## Computed net spin moment per atom and surface energy for films with (100) faces

Calculations with PBEsol in GPAW 26.7.0 gave the net spin moment per atom and surface energy of 15 films with (100) faces, which are collected in the table below.

| crystal | crystal structure | film | net moment per atom (μB) | surface energy (J/m²) |
|---|---|---|---|---|
| MnFe6(100) | C2/m | 13.1 Å | 2.06 | 3.1 |
| FeCo(100) | Cmmm | 4.2 Å | 2.30 | 3.0 |
| FeNi(100) | Pmmn | 6.3 Å | 1.73 | 2.7 |
| CoNiCu(100) | C2/m | 18.3 Å | 0.74 | 2.6 |
| Co4NiPt2(100) | C2/m | 12.7 Å | 1.23 | 2.5 |
| CoAgIr(100) | Imm2 | 5.4 Å | 1.05 | 2.4 |
| FeCo2Ni3(100) | C2/m | 4.0 Å | 1.42 | 2.3 |
| NiCu(100) | C2/m | 12.1 Å | 0.15 | 2.0 |
| MgMnGe(100) | P4/nmm | 9.6 Å | 0.72 | 1.5 |
| CrO2(100) | P4_2/mnm | 6.6 Å | 0.67 | 1.2 |
| CrSnO4(100) | Cmmm | 13.0 Å | 0.33 | 1.1 |
| NaNiO2(100) | C2/m | 10.0 Å | 0.25 | 1.0 |
| CeZnSbO(100) | P4/nmm | 4.1 Å | 0.27 | 0.7 |
| CeBiS2O(100) | P4/nmm | 8.0 Å | 0.12 | 0.6 |
| Tl2FeGeTe4(100) | I-42m | 4.1 Å | 0.50 | 0.2 |

Crystals with a larger net spin moment per atom tended to have a higher surface energy as well. Compared with NiCu(100), Tl2FeGeTe4(100) had a larger net spin moment per atom, 0.50 μB against 0.15 μB, and yet a lower surface energy, 0.2 J/m² against 2.0 J/m², contrary to the tendency. Splitting the table gave a mean net spin moment per atom of 1.60 μB for the 5 crystals that contain iron and of 0.55 μB for the others. Of the crystals in the table, FeCo(100) had the largest net spin moment per atom, at 2.30 μB, and CeBiS2O(100) the smallest, at 0.12 μB.